Crystals of space group P4/mmm: elastic constant C13 and density

The following table contains elastic constant C13 and density for 15 crystals of space group P4/mmm. The values were calculated with UPET at the PET-OMat-S level. No calculation is required for the mean atomic mass, which is determined by the formula. Calculations of this kind do not show whether all of these crystals can be made. Some of them exist only on paper.

```
crystal      C13 (GPa)  density (g/cm³)  mean atomic mass (u)
Al6CoPtIr4         173           12.086                 98.73
SrCaTe2             14            4.476                 95.72
TiCu2W             134           10.579                 89.70
Lu5Y2GaN8           85            9.531                 77.15
TiGa2Ag             74            7.493                 73.80
BePbS2              26            5.516                 70.08
Al5Ni2PtRu2        130            8.148                 64.95
Ba2ScTaO6           78            6.872                 59.66
Ti2CoCu            130            6.556                 54.55
MgCuPBr             42            4.402                 49.68
HfTi3Nb2N6         135            7.786                 49.33
Al3Ni4Cu           161            6.679                 47.41
BaNa2NCl            12            3.099                 46.55
CoPdSi4            111            5.357                 46.28
AlFe5Si4           128            6.502                 41.85
```

The density is mostly higher where the elastic constant C13 is higher. An exception is formed by Al3Ni4Cu and Lu5Y2GaN8: the elastic constant C13 of Al3Ni4Cu (161 GPa) is higher than that of Lu5Y2GaN8 (85 GPa), yet its density (6.679 g/cm³) is lower than that of Lu5Y2GaN8 (9.531 g/cm³).